# Calculated longitudinal speed of sound, minimum optical phonon frequency and bulk modulus for crystals that contain manganese

Below are 10 crystals that contain manganese with their longitudinal speed of sound, minimum optical phonon frequency and bulk modulus, all computed at the PET-OMat-S level using UPET 0.3.1.

```
crystal             longitudinal speed of sound (km/s)  min. optical phonon at Γ (cm⁻¹)  bulk modulus (GPa)
Mn2HgTe3 (Imm2)                                   3.00                            28.75                34.7
Mn2HgTe3 (I-4m2)                                  2.92                            29.45                32.3
MnZn3Te3Se (Amm2)                                 3.61                            35.20                43.8
MnPt4 (I4/mmm)                                    3.69                            57.09               163.5
MnFe3Ni2Pt2 (Pmmm)                                4.38                            90.26               126.4
Mn2PbSb (P-6m2)                                   3.34                            93.99                54.1
MnFe2Ni9 (Cmmm)                                   5.87                           106.11               172.7
Li6MnCoN4 (I222)                                  7.33                           117.86                91.4
MnFeCoNi (P4mm)                                   4.92                           152.69                79.8
TaMnB2 (Amm2)                                     6.73                           202.14               247.7
```

Of all entries, Li6MnCoN4 has the highest longitudinal speed of sound, at 7.33 km/s, and Mn2HgTe3 (I-4m2) the lowest, at 2.92 km/s. Broadly, a higher minimum optical phonon frequency goes with a higher longitudinal speed of sound in this set. Compare Mn2PbSb and MnPt4: Mn2PbSb has the higher minimum optical phonon frequency, 93.99 cm⁻¹ against 57.09 cm⁻¹, yet its longitudinal speed of sound of 3.34 km/s is lower than the 3.69 km/s found for MnPt4.